Below are calculated values of the formation energy and product of resistivity and mean free path for 20 crystals of space group P4mm. The method throughout was PBE, run in VASP 6.6.1.

```
crystal    formation energy (eV/atom)  resistivity × mean free path (×10⁻¹⁶ Ω m²)
AlAgPtIr                        -0.22                                         9.1
FeCoSiGe                        -0.21                                        13.5
NiAgIr2                          0.16                                         7.7
TiPtRuW                         -0.30                                        11.2
CrFe2Ni                          0.06                                         7.5
CoNiCuPt                         0.01                                         7.6
FeCo2Pd                          0.02                                         7.8
AlCoCuPt                        -0.25                                        11.0
NiAgRu2                          0.24                                         6.8
Mn2PdPt                         -0.04                                         9.0
FePdRh2                          0.01                                         6.4
TiCoNiAg                        -0.14                                        29.3
TiCoNiCu                        -0.24                                        19.6
AlNiCuW                         -0.12                                        10.5
FeNi2Pt                         -0.07                                         6.5
CoNiSiGe                        -0.22                                        10.7
Al3CoNiRu                       -0.65                                        16.0
TiAlCoIr                        -0.73                                        18.3
TiAlCoRh                        -0.73                                        14.7
TiCoRuW                         -0.18                                         9.8
```

Where the product of resistivity and mean free path is larger, the formation energy is mostly lower, though not in every case. Compare TiCoNiAg and TiPtRuW. Although TiCoNiAg has the larger product of resistivity and mean free path (29.3 ×10⁻¹⁶ Ω m², with 11.2 ×10⁻¹⁶ Ω m² for TiPtRuW), its formation energy is higher, at -0.14 eV/atom against -0.30 eV/atom. Of the crystals listed, TiCoNiAg has the largest product of resistivity and mean free path, at 29.3 ×10⁻¹⁶ Ω m², whilst FePdRh2 has the smallest, at 6.4 ×10⁻¹⁶ Ω m².